Listed in this table are 10 crystals of three elements, together with their formation energy, Fermi velocity and density. All values were calculated with PBE using VASP.

| crystal | formation energy (eV/atom) | mean Fermi velocity (×10⁵ m/s) | density (g/cm³) |
|---|---|---|---|
| Ti2PN (R-3m) | -1.325 | 2.85 | 4.72 |
| TiMoP2 (Imm2) | -0.931 | 2.87 | 5.77 |
| TaInSe2 (P-6m2) | -0.644 | 4.63 | 7.67 |
| Al2RhMo (P4/mmm) | -0.498 | 5.40 | 7.27 |
| HfNiSi2 (P4/mmm) | -0.433 | 5.08 | 8.49 |
| LiAg2Pb (Heusler) | -0.126 | 9.72 | 8.78 |
| In2SbP (R-3m) | 0.016 | 7.84 | 6.33 |
| AgAuBi2 (Immm) | 0.074 | 7.53 | 11.29 |
| MnFeCo2 (I-4m2) | 0.091 | 2.57 | 8.93 |
| Ag2AuBi (F-43m) | 0.094 | 6.93 | 12.15 |

The formation energy generally increases with the density. Where the density is higher, the formation energy is for the most part higher too. An exception is found in TaInSe2 and In2SbP. The density of TaInSe2 is higher (7.67 g/cm³ against 6.33 g/cm³), but its formation energy, at -0.644 eV/atom, is lower than that of In2SbP, at 0.016 eV/atom.

The mean formation energy is 0.014 eV/atom for the 3 crystals that contain silver, as against -0.532 eV/atom for the rest of the table. Of the crystals in the table, Ag2AuBi has the highest formation energy, at 0.094 eV/atom, and Ti2PN the lowest, at -1.325 eV/atom.